Table of minimum direct gaps: crystals that contain sodium

The minimum direct gaps of 12 crystals that contain sodium were computed with VASP, using HSE06, and are shown in the following table. The crystal structures had been relaxed with PBEsol before these calculations. The mean atomic mass in the table is not a result of the calculations. It follows directly from the formula.

```
crystal,structure,mean atomic mass (u),minimum direct gap (eV)
Cs2NaScI6,Fm-3m,109.52,3.448
Cs2NaScBr6,Fm-3m,81.32,4.624
NaTaS3,R3c,60.02,1.422
Cs2NaScCl6,Fm-3m,54.65,5.647
NaZr2BiO6,P4/mmm,51.04,3.843
NaTiSnBiO6,R3,49.45,3.806
Na3Sb,Fm-3m,47.68,1.126
BaNaCeAsO6,F-43m,47.14,3.687
Cs2NaScF6,Fm-3m,44.78,9.486
NaCu7O4,C2/m,44.32,2.375
NaBiF6,Fm-3m,43.24,4.969
Na3SbO4,I-43m,31.84,4.018
```

For this set of crystals, the mean atomic mass and the minimum direct gap appear to vary independently of each other. The mean minimum direct gap is 5.801 eV for the 4 crystals that contain caesium and 3.156 eV for all others.